**Volume per atom and Fermi velocity across crystals that contain ruthenium**

For 17 crystals that contain ruthenium, PBEsol calculations in Quantum ESPRESSO 7.5 yield the volume per atom and Fermi velocity shown in the table.

```
crystal            volume per atom (Å³)  mean Fermi velocity (×10⁵ m/s)
NbRu (NiAs type)                  17.26                           5.044
TaRu (CsCl type)                  15.45                           3.497
TaNbRu2 (Heusler)                 15.44                           3.013
Ag2RhRu (P4/mmm)                  15.20                           2.518
AgRu (NiAs type)                  14.89                           3.110
TiNbRu2 (P4/mmm)                  14.74                           3.540
IrRu (P4/mmm)                     13.67                           7.075
TaCoIrRu (Pmmm)                   13.56                           3.891
RhRu (C2/m)                       13.42                           4.220
LiGa2Ru (Heusler)                 13.37                           7.194
NiRu2Mo (P-6m2)                   13.23                           2.989
AlCuRu2 (I-4m2)                   12.97                           2.622
TaCoNiRu (Pmmm)                   12.64                           2.913
CuRu (WC type)                    12.62                           3.710
CuRu (P4/mmm)                     12.53                           3.852
NiCuRu (Imm2)                     11.76                           2.077
RuWN2 (R-3m)                       9.73                           5.499
```

In this set the Fermi velocity does not follow the volume per atom in any clear way. Crystals that contain niobium, 3 in all, average 15.81 Å³ in volume per atom, against 13.22 Å³ for the remainder. NbRu has the largest volume per atom in the table, at 17.26 Å³, and RuWN2 the smallest, at 9.73 Å³. Similar volumes per atom, 13.37 Å³ for LiGa2Ru and 13.23 Å³ for NiRu2Mo, go with distinct Fermi velocities, 7.194 ×10⁵ m/s and 2.989 ×10⁵ m/s.